We calculate the maximum zone-centre phonon frequency without LO shift, volume per atom and density of 12 crystals that contain nickel with EAM, using LAMMPS 22 Jul 2025, and collect the results below.

```
crystal	max. phonon at Γ, no LO shift (cm⁻¹)	volume per atom (Å³)	density (g/cm³)
CoNi (CsCl type)	280	11.1	8.829
Fe2CoNi2 (I4/mmm)	290	11.2	8.509
Ni7Pd (Fm-3m)	314	11.5	9.356
Fe4CoNiPt2 (R3m)	281	11.7	13.011
Fe8Ni3Pt (P-3m1)	280	11.7	9.697
Co5Ni4Ag (P3m1)	311	11.7	9.009
Co2NiPd (P2_1/m)	286	12.2	9.626
FeNi2Pd (Pmm2)	277	12.2	9.493
NiPt (CsCl type)	219	12.3	17.107
Fe7NiPt8 (Cmmm)	235	12.8	16.286
Fe2NiAg (P3m1)	272	13.2	8.726
Fe2Ni3Au3 (Pmmm)	225	13.4	13.608
```

The volume per atom ranges from 11.1 Å³ for CoNi up to 13.4 Å³ for Fe2Ni3Au3. A larger volume per atom usually goes with a lower maximum zone-centre phonon frequency without LO shift in this set. One exception is Co5Ni4Ag compared with CoNi. Its volume per atom is larger (11.7 Å³ against 11.1 Å³), while its maximum zone-centre phonon frequency without LO shift is higher (311 cm⁻¹ against 280 cm⁻¹). The 5 crystals that contain cobalt have a mean volume per atom of 11.6 Å³, the others 12.4 Å³.